Values of minimum direct gap, electron affinity and ionisation energy for 11 films that contain titanium follow. They were calculated with PBE in VASP. The structures used here were relaxed with PBEsol in advance.

```
crystal,crystal structure,film,minimum direct gap (eV),electron affinity (eV),ionisation energy (eV)
TiO2(10-11),P3_121,7.8 Å,3.552,4.46,7.87
TiSiO4(100),Cmmm,15.6 Å,0.952,6.52,7.47
ZrTiO4(110),Pmc2_1,10.7 Å,3.156,4.17,7.32
MgTiO3(11-20),R-3,10.1 Å,2.952,3.89,6.84
Cs2TiCl6(111),Fm-3m,11.8 Å,2.355,4.27,6.61
MgTi2O5(001),Cmcm,15.0 Å,2.629,3.83,6.08
Hf2Ti2SeO7(100),–,"12 Å, Se at the surface",1.306,4.68,5.98
HfTiO4(100),C2/m,10.1 Å,2.541,3.65,5.93
TiSnSe4(110),Imma,10.4 Å,0.493,5.20,5.70
Ti2InN3(10-10),P-3m1,5.3 Å,1.157,4.56,5.43
TiSiGeC(11-20),P3m1,5.4 Å,0.752,4.12,4.64
```

The minimum direct gap is largest for TiO2(10-11) (3.552 eV) and smallest for TiSnSe4(110) (0.493 eV). A higher ionisation energy tends to go with a larger minimum direct gap, with some exceptions. Compared with MgTi2O5(001), TiSiO4(100) has the higher ionisation energy (7.47 eV against 6.08 eV), yet its minimum direct gap of 0.952 eV is smaller than the 2.629 eV of MgTi2O5(001). With ionisation energy values of 6.08 eV and 5.98 eV, MgTi2O5(001) and Hf2Ti2SeO7(100) are close, yet their minimum direct gap differs clearly: 2.629 eV against 1.306 eV.